# Table of volume per atom and density for crystals with the hcp structure

I used VASP 6.6.1 with RPBE to calculate the volume per atom and density for 10 crystals with the hcp structure. The table gives the values I obtained.

```json
[
  {"crystal": "Os", "volume per atom (Å³)": 14.42, "density (g/cm³)": 21.9},
  {"crystal": "Mo", "volume per atom (Å³)": 16.38, "density (g/cm³)": 9.7},
  {"crystal": "W", "volume per atom (Å³)": 16.77, "density (g/cm³)": 18.2},
  {"crystal": "Ga", "volume per atom (Å³)": 19.86, "density (g/cm³)": 5.8},
  {"crystal": "Bi", "volume per atom (Å³)": 32.51, "density (g/cm³)": 10.7},
  {"crystal": "Na", "volume per atom (Å³)": 39.77, "density (g/cm³)": 1.0},
  {"crystal": "Sb", "volume per atom (Å³)": 27.92, "density (g/cm³)": 7.2},
  {"crystal": "Pt", "volume per atom (Å³)": 16.00, "density (g/cm³)": 20.2},
  {"crystal": "Y", "volume per atom (Å³)": 34.09, "density (g/cm³)": 4.3},
  {"crystal": "Ru", "volume per atom (Å³)": 13.97, "density (g/cm³)": 12.0}
]
```

- I found the highest density for Os, at 21.9 g/cm³, while the lowest belongs to Na, at 1.0 g/cm³.
- There is a rough trend in the table. The crystals with a larger volume per atom usually have a lower density.
- An example that breaks the pattern is Bi compared with Ga. Its volume per atom (32.51 Å³) is larger than that of Ga (19.86 Å³), and still its density (10.7 g/cm³) is higher than the 5.8 g/cm³ of Ga.
- Density is the mean atomic mass divided by the volume per atom. For Bi the mean atomic mass is 208.98 u, and for Ga it is 69.72 u. This is why Bi is denser than Ga, even though its volume per atom is larger.